The bulk modulus, Debye temperature and Poisson's ratio of 10 crystals of space group I4/mmm that contain phosphorus, calculated at the PET-OMat-S level with UPET, are listed in the table.

```
crystal     bulk modulus (GPa)  elastic Debye temperature (K)  Poisson's ratio
BaMnBiP                     25                          180.3            0.210
CsZr2P2                     30                          172.8            0.341
CsTi2P2                     31                          227.9            0.288
CsV2P2                      37                          259.7            0.258
Ca4P2O                      62                          487.6            0.213
Zr2TaP3                    148                          400.3            0.294
YNi2P2C                    161                          440.1            0.343
Cd2Pt10AsP                 185                          232.8            0.373
FeP                        206                          367.4            0.415
Hf2Nb2PC2N                 229                          512.6            0.263
```

The highest bulk modulus is found for Hf2Nb2PC2N (229 GPa), the lowest for BaMnBiP (25 GPa). A higher bulk modulus is generally accompanied by a higher Debye temperature, although the trend is not strict. This tendency is not followed by Cd2Pt10AsP and Ca4P2O. Although the bulk modulus of Cd2Pt10AsP is higher (185 GPa against 62 GPa), its Debye temperature of 232.8 K is lower than the 487.6 K of Ca4P2O.